Here we compare 11 crystals of the NiAs type by their lattice parameter c and volume per atom. All values come from calculations with SevenNet-l3i5 in SevenNet.

```
crystal  c (Å)  volume per atom (Å³)
NiSi      4.85                 12.63
CuBi      5.11                 21.84
CrN       5.15                  7.97
LiBi      5.21                 22.53
CoSe      5.22                 14.59
NaSb      5.58                 29.00
PdSi      5.62                 16.03
MoC       5.65                 10.48
IrPb      5.67                 21.71
TiS       6.47                 14.85
CoCu      8.45                 11.45
```

Across the table, the volume per atom and the lattice parameter c vary without any evident connection.